### Density and mean nearest-neighbour distance computed for crystals that contain gadolinium

The density and mean nearest-neighbour distance given below for 10 crystals that contain gadolinium come from calculations with PET-OMat-S in UPET. The column of mean atomic masses is derived from the formulas, not from the calculations.

| crystal | mean atomic mass (u) | density (g/cm³) | mean nearest-neighbour distance (Å) |
|---|---|---|---|
| GdPt3 (Cu3Au type) | 185.6 | 17.25 | 2.9345 |
| LiGdHg2 (Heusler) | 141.3 | 10.16 | 3.1076 |
| GdY (WC type) | 123.1 | 6.20 | 3.5781 |
| GdOs2Si2 (I4/mmm) | 118.8 | 11.53 | 2.5639 |
| Gd3AlB (Pm-3m) | 101.9 | 6.60 | 2.7295 |
| GdNi2Si2 (I4/mmm) | 66.2 | 7.23 | 2.4670 |
| GdFe2Si2 (I4/mmm) | 65.0 | 7.10 | 2.4390 |
| Gd2CuO4 (I4/mmm) | 63.1 | 8.05 | 2.1459 |
| GdNbO4 (I4_1/a) | 52.4 | 6.56 | 1.9828 |
| GdAl2GaO6 (Cm) | 37.7 | 5.23 | 1.8541 |

There is a general tendency for the mean atomic mass to be higher where the mean nearest-neighbour distance is larger. A counterexample is GdY, whose mean nearest-neighbour distance (3.5781 Å) is larger than that of GdPt3 (2.9345 Å) but whose mean atomic mass (123.1 u) is lower than the value for GdPt3 (185.6 u). GdY stands out with the largest mean nearest-neighbour distance, 3.5781 Å, whereas the smallest value, 1.8541 Å, is found for GdAl2GaO6.